## Defect formation energy, outward shift of the neighbours and gap between filled and empty levels of point defects in crystals that contain silicon

This table covers 8 point defects in crystals that contain silicon. Listed are defect formation energy, outward shift of the neighbours and gap between filled and empty levels, calculated at the PBEsol level with VASP.

```
crystal,crystal structure,defect,defect formation energy (eV),mean outward shift of neighbours (Å),gap between filled and empty levels (eV)
Si3Ge2SnN8,Pm,"Si-on-Ge antisite (site 1 of 2), cell of 28 atoms",-2.3,-0.1,2.611
Ge2SiN4,Imma,"Ge-on-Si antisite, cell of 28 atoms",2.6,0.1,2.289
SiSn3S8,–,"Si-on-Sn antisite (site 1 of 2), sheet, cell of 24 atoms",-0.4,-0.2,1.161
SiSnC2,P3m1,"Sn-on-Si antisite (site 1 of 2), cell of 32 atoms",1.6,0.2,1.134
SiC,P6_3mc,"C vacancy (site 1 of 3), cell of 47 atoms",3.4,0.0,0.247
NiSi3P4,I-42m,"Si vacancy (site 1 of 2), cell of 31 atoms",2.3,-0.2,0.000
Si4SnC5,R3m,"Si vacancy (site 4 of 4), cell of 39 atoms",7.0,0.3,0.000
Si5Ge7N16,P1,"N vacancy (site 14 of 16), cell of 27 atoms",3.6,-0.1,0.000
```

Defect formation energy and gap between filled and empty levels tend to move in opposite directions: where defect formation energy is higher, gap between filled and empty levels is usually smaller. The Ge-on-Si antisite in Ge2SiN4 and the Sn-on-Si antisite in SiSnC2 run against this tendency. The Ge-on-Si antisite in Ge2SiN4 has the higher defect formation energy, 2.6 eV against 1.6 eV, yet its gap between filled and empty levels is larger: 2.289 eV against 1.134 eV. Mean gap between filled and empty levels is 1.633 eV for the 3 crystals that contain germanium and 0.508 eV for the rest. Defect energies are given for neutral defects, with atoms exchanged with the pure elements.